Here we collect calculated band gaps for 8 crystals of space group Pnma that contain selenium. The calculations used r2SCAN and were run in VASP. Before these calculations, the structures were relaxed with a different method, PBE. Unlike the other columns, the mean atomic mass follows from the chemical formula and needs no calculation.

| crystal | band gap (eV) | mean atomic mass (u) |
|---|---|---|
| BiSbSe3 | 1.17 | 113.53 |
| BiSeCl | 1.82 | 107.80 |
| KNaSe | 2.63 | 47.02 |
| CuSbSe2 | 0.74 | 85.81 |
| CaSeO3 | 4.52 | 33.41 |
| Bi2Se3 | 1.22 | 130.97 |
| Sc2Se3 | 0.49 | 65.37 |
| BiSeI | 1.88 | 138.28 |

Knowing the mean atomic mass of a crystal in this table tells you little about its band gap. The band gap ranges from 0.49 eV for Sc2Se3 to 4.52 eV for CaSeO3.